The table below lists the effective hole mass, effective electron mass and band gap I have calculated so far for 9 crystals that contain yttrium, using PBE in VASP.

| crystal | structure | hole mass (mₑ) | electron mass (mₑ) | band gap (eV) |
|---|---|---|---|---|
| LiYZrHfO6 | I-4 | 1.2 | 1.235 | 3.94 |
| KYHf2O6 | Amm2 | 1.7 | 1.201 | 4.03 |
| LaYSc2O6 | P-3m1 | 1.7 | 0.974 | 3.23 |
| Y2O3 | P-3m1 | 0.9 | 0.798 | 4.15 |
| YAl3P4 | Cm | 1.1 | 0.599 | 1.58 |
| YSc2AlO6 | R32 | 0.8 | 0.501 | 3.43 |
| YGaPbO4 | I4mm | 0.5 | 0.374 | 1.59 |
| YSc2Al2N5 | Immm | 0.4 | 0.343 | 0.58 |
| Y2Sc3Al2InN8 | Pmm2 | 0.4 | 0.333 | 0.73 |

The effective electron mass ranges from 0.333 mₑ for Y2Sc3Al2InN8 to 1.235 mₑ for LiYZrHfO6. Broadly, a crystal with a larger effective hole mass also has a larger effective electron mass in these results.

The trend does not hold for LaYSc2O6 and LiYZrHfO6. Although the effective hole mass of LaYSc2O6 is larger (1.7 mₑ compared with 1.2 mₑ), its effective electron mass of 0.974 mₑ is smaller than the 1.235 mₑ of LiYZrHfO6. I split the table: the mean effective electron mass is 0.444 mₑ for the 4 crystals that contain aluminium and 0.916 mₑ for the remaining ones.